Computed distance to the site's neighbours and substitution energy in a set of point defects in crystals that contain molybdenum

For 7 point defects in crystals that contain molybdenum, the distance to the site's neighbours and substitution energy were calculated with PBE+D3(BJ), using VASP. The results are given in the following table.

| crystal | crystal structure | defect | mean distance to neighbours (Å) | substitution energy (eV) |
|---|---|---|---|---|
| WMoSe4 | P-3m1 | P-doped, cell of 36 atoms | 2.413 | 1.2 |
| Mo2TeSeS2 | P3m1 | As-doped, cell of 24 atoms | 2.539 | 1.4 |
| VMoS4 | P-6m2 | As-doped, cell of 24 atoms | 2.544 | 1.9 |
| MoSnS4 | P-6m2 | Sb-doped, cell of 24 atoms | 2.587 | 0.8 |
| W3MoTe8 | Pmm2 | Br-doped, cell of 24 atoms | 2.607 | 0.3 |
| WMo3Te2Se6 | P3m1 | Br-doped, cell of 36 atoms | 2.612 | 0.4 |
| ZrMoS4 | P-6m2 | Cl-doped, cell of 24 atoms | 2.617 | -0.8 |

A larger distance to the site's neighbours mostly goes together with a lower substitution energy in this table. One departure from this concerns As-doped VMoS4 and P-doped WMoSe4. Although the distance to the site's neighbours of As-doped VMoS4 is larger, at 2.544 Å against 2.413 Å, its substitution energy is higher, at 1.9 eV against 1.2 eV.

With a distance to the site's neighbours of 2.612 Å, Br-doped WMo3Te2Se6 is close to Cl-doped ZrMoS4 (2.617 Å). The substitution energy of the two is nonetheless quite different, 0.4 eV for Br-doped WMo3Te2Se6 and -0.8 eV for Cl-doped ZrMoS4. Among these crystals the substitution energy is highest for As-doped VMoS4 (1.9 eV) and lowest for Cl-doped ZrMoS4 (-0.8 eV).

Each defect is neutral. Atoms added or removed are exchanged with the pure elements, and the energies refer to this.